In this experiment 11 crystals of three elements were calculated with BLYP in Quantum ESPRESSO, and their band gaps are set out below. The structures used here come from an earlier relaxation carried out with LDA. Mean atomic masses were obtained from the formulae rather than computed.

| crystal | structure | band gap (eV) | mean atomic mass (u) |
|---|---|---|---|
| Cd4Te3Se | P-43m | 0.6 | 113.93 |
| Cd2TeSe | P-4m2 | 0.5 | 107.85 |
| Cd4TeSe3 | P-43m | 0.6 | 101.77 |
| HfTiSi2 | P2_1/m | 0.0 | 70.63 |
| TaNO | P2_1/c | 2.0 | 70.32 |
| NaTaO3 | R3c | 3.1 | 50.39 |
| HfSiO4 | I4_1md | 3.5 | 45.10 |
| SnSiO4 | I4_1md | 2.8 | 35.13 |
| NaNbO3 | R3c | 2.8 | 32.78 |
| ZrSiO4 | I4_1md | 3.1 | 30.55 |
| SiGeO4 | I4_1md | 3.4 | 27.45 |

Sorting the table by band gap shows the mean atomic mass decreasing for the most part. The tendency fails for Cd4Te3Se relative to HfTiSi2: the band gap is larger for Cd4Te3Se (0.6 eV, as against 0.0 eV), whereas the mean atomic mass is higher (113.93 u, as against 70.63 u).

A further exception is HfSiO4: its band gap of 3.5 eV is larger than the 3.1 eV of ZrSiO4, yet its mean atomic mass of 45.10 u is higher than the 30.55 u of ZrSiO4. HfSiO4 shows the largest band gap in the table (3.5 eV), HfTiSi2 the smallest (0.0 eV).